A table of sulfur-doped crystals with distance to the site's neighbours and density of states near the Fermi level

This table lists 7 sulfur-doped crystals. For each one it gives the distance to the site's neighbours and density of states near the Fermi level. All values were calculated with GFN1-xTB in tblite 0.8.0.

| crystal | crystal structure | defect | mean distance to neighbours (Å) | DOS within 0.4 eV of the Fermi level (states/eV per atom) |
|---|---|---|---|---|
| InMo6Se8 | R-3 | S-doped, cell of 30 atoms | 2.494 | 0.7 |
| NbMo3Se8 | Pmm2 | S-doped, cell of 24 atoms | 2.462 | 0.3 |
| Ti2O | CdI2 type | S-doped, cell of 27 atoms | 2.311 | 2.9 |
| B3PN2 | P3m1 | S-doped, cell of 24 atoms | 1.934 | 0.1 |
| B2PN | P3m1 | S-doped, cell of 48 atoms | 1.968 | 0.1 |
| Si6GeC5 | Cm | S-doped, cell of 36 atoms | 2.175 | 0.1 |
| B3AsN2 | P3m1 | S-doped, cell of 24 atoms | 1.969 | 0.1 |

Now compare the distance to the site's neighbours with the density of states near the Fermi level. A larger distance to the site's neighbours mostly comes with a higher density of states near the Fermi level. The trend isn't perfect. Compare S-doped InMo6Se8 with S-doped Ti2O. Distance to the site's neighbours: 2.494 Å and 2.311 Å. Density of states near the Fermi level: 0.7 states/eV per atom and 2.9 states/eV per atom. So S-doped InMo6Se8 has the larger distance to the site's neighbours, but its density of states near the Fermi level is lower. Mean distance to the site's neighbours: 1.957 Å for the 3 crystals that contain boron, 2.361 Å for the others.